## Maximum zone-centre phonon frequency without LO shift, elastic constant C44 and density of states near the Fermi level for a set of crystals that contain lutetium

Calculated maximum zone-centre phonon frequency without LO shift, elastic constant C44 and density of states near the Fermi level are tabulated for 10 crystals that contain lutetium. Calculations were done with PBEsol in the unnamed code.

```json
[
  {"crystal": "LuH2", "structure": "fluorite", "max. phonon at Γ, no LO shift (cm⁻¹)": 1205, "C44 (GPa)": 81.89, "DOS within 0.2 eV of the Fermi level (states/eV per atom)": 0.191},
  {"crystal": "LuB2", "structure": "P6/mmm", "max. phonon at Γ, no LO shift (cm⁻¹)": 699, "C44 (GPa)": 190.86, "DOS within 0.2 eV of the Fermi level (states/eV per atom)": 0.288},
  {"crystal": "LuAl2", "structure": "cubic Laves", "max. phonon at Γ, no LO shift (cm⁻¹)": 431, "C44 (GPa)": 63.76, "DOS within 0.2 eV of the Fermi level (states/eV per atom)": 0.595},
  {"crystal": "LuAu", "structure": "CsCl type", "max. phonon at Γ, no LO shift (cm⁻¹)": 90, "C44 (GPa)": 47.74, "DOS within 0.2 eV of the Fermi level (states/eV per atom)": 0.475},
  {"crystal": "LuNi2", "structure": "cubic Laves", "max. phonon at Γ, no LO shift (cm⁻¹)": 297, "C44 (GPa)": 76.38, "DOS within 0.2 eV of the Fermi level (states/eV per atom)": 0.622},
  {"crystal": "LuMnRh2", "structure": "Heusler", "max. phonon at Γ, no LO shift (cm⁻¹)": 186, "C44 (GPa)": 60.71, "DOS within 0.2 eV of the Fermi level (states/eV per atom)": 0.457},
  {"crystal": "LuZrN2", "structure": "R-3m", "max. phonon at Γ, no LO shift (cm⁻¹)": 566, "C44 (GPa)": 182.92, "DOS within 0.2 eV of the Fermi level (states/eV per atom)": 0.232},
  {"crystal": "Lu3Sb2S", "structure": "P-3m1", "max. phonon at Γ, no LO shift (cm⁻¹)": 253, "C44 (GPa)": 70.15, "DOS within 0.2 eV of the Fermi level (states/eV per atom)": 0.261},
  {"crystal": "LaLu", "structure": "WC type", "max. phonon at Γ, no LO shift (cm⁻¹)": 86, "C44 (GPa)": 17.60, "DOS within 0.2 eV of the Fermi level (states/eV per atom)": 1.807},
  {"crystal": "LuTaN2", "structure": "P6_3/mmc", "max. phonon at Γ, no LO shift (cm⁻¹)": 667, "C44 (GPa)": 201.90, "DOS within 0.2 eV of the Fermi level (states/eV per atom)": 0.024}
]
```

At 201.90 GPa, the elastic constant C44 of LuTaN2 is the highest in the table. The lowest is that of LaLu, at 17.60 GPa. A higher elastic constant C44 mostly goes with a higher maximum zone-centre phonon frequency without LO shift here. Against this trend, the maximum zone-centre phonon frequency without LO shift of LuTaN2 (667 cm⁻¹) is lower than that of LuH2 (1205 cm⁻¹), even though the elastic constant C44 of LuTaN2 (201.90 GPa) is higher than that of LuH2 (81.89 GPa).